Data: elastic constant C33 and mean nearest-neighbour distance of crystals that contain aluminium

Below are elastic constant C33 and mean nearest-neighbour distance for 10 crystals that contain aluminium. The values were computed with PET-OMAD-S+D3(BJ), using UPET.

| crystal | C33 (GPa) | mean nearest-neighbour distance (Å) |
|---|---|---|
| Al2TeSe (R3m) | 52.8 | 2.53 |
| Al4Se3S (P3m1) | 52.2 | 2.40 |
| Al5AsP4 (R3m) | 156.7 | 2.36 |
| AlGeP (P3m1) | 155.5 | 2.35 |
| YScAlN3 (P3m1) | 429.1 | 2.19 |
| Sc2AlIn2N5 (R3m) | 409.1 | 2.19 |
| Al3In5P4N4 (P3m1) | 192.7 | 2.18 |
| AlGaPN (P3m1) | 239.6 | 2.04 |
| Sc2AlGaN4 (P3m1) | 205.5 | 1.96 |
| AlInO3 (R3m) | 324.8 | 1.93 |

Crystals with a larger mean nearest-neighbour distance mostly have a lower elastic constant C33. The tendency does not hold for YScAlN3 and Sc2AlGaN4. Although the mean nearest-neighbour distance of YScAlN3 (2.19 Å) is larger than that of Sc2AlGaN4 (1.96 Å), its elastic constant C33 (429.1 GPa) is higher than that of Sc2AlGaN4 (205.5 GPa). Compared with AlGaPN, Sc2AlIn2N5 too has the larger mean nearest-neighbour distance (2.19 Å against 2.04 Å) but an elastic constant C33 that is higher (409.1 GPa against 239.6 GPa). Mean nearest-neighbour distance: maximum 2.53 Å (Al2TeSe), minimum 1.93 Å (AlInO3). Similar mean nearest-neighbour distance, different elastic constant C33: Sc2AlIn2N5 (2.19 Å, 409.1 GPa) and Al3In5P4N4 (2.18 Å, 192.7 GPa).